### Silicon-doped crystals: maximum gap near the Fermi level, distance to the site's neighbours and change in volume per atom

The table lists the maximum gap near the Fermi level, distance to the site's neighbours and change in volume per atom of 10 silicon-doped crystals, calculated with PBE in GPAW 26.7.0.

```
crystal,crystal structure,defect,max. gap near the Fermi level (eV),mean distance to neighbours (Å),change in volume (%)
B6As,R-3m,"Si-doped, cell of 28 atoms",2.031,2.05,3.95
BAs,zinc blende,"Si-doped, cell of 54 atoms",1.135,2.29,1.79
B6P,R-3m,"Si-doped, cell of 28 atoms",2.426,1.97,1.38
AlP,zinc blende,"Si-doped, cell of 32 atoms",1.351,2.43,0.84
AlGa2As3,I-4m2,"Si-doped, cell of 30 atoms",0.546,2.44,0.48
Al2Ga3As5,R3m,"Si-doped, cell of 30 atoms",0.498,2.43,-0.12
Ge,P4_32_12,"Si-doped, cell of 24 atoms",0.350,2.47,-0.61
Li4Zn4As3P,P-43m,"Si-doped, cell of 24 atoms",0.641,2.52,-0.62
ZrTiO4,I-4m2,"Si-doped, cell of 30 atoms",2.519,1.85,-2.23
InCuGeS4,I-4,"Si-doped, cell of 35 atoms",1.018,2.18,-2.36
```

The distance to the site's neighbours is largest for Si-doped Li4Zn4As3P, at 2.52 Å, and smallest for Si-doped ZrTiO4, at 1.85 Å. Crystals with a larger distance to the site's neighbours mostly have a smaller maximum gap near the Fermi level.

The tendency does not hold for Si-doped AlP and Si-doped InCuGeS4. Although Si-doped AlP has a larger distance to the site's neighbours (2.43 Å against 2.18 Å), its maximum gap near the Fermi level of 1.351 eV is larger than the 1.018 eV of Si-doped InCuGeS4. The 3 crystals that contain aluminium have a mean distance to the site's neighbours of 2.43 Å, the others a mean of 2.19 Å.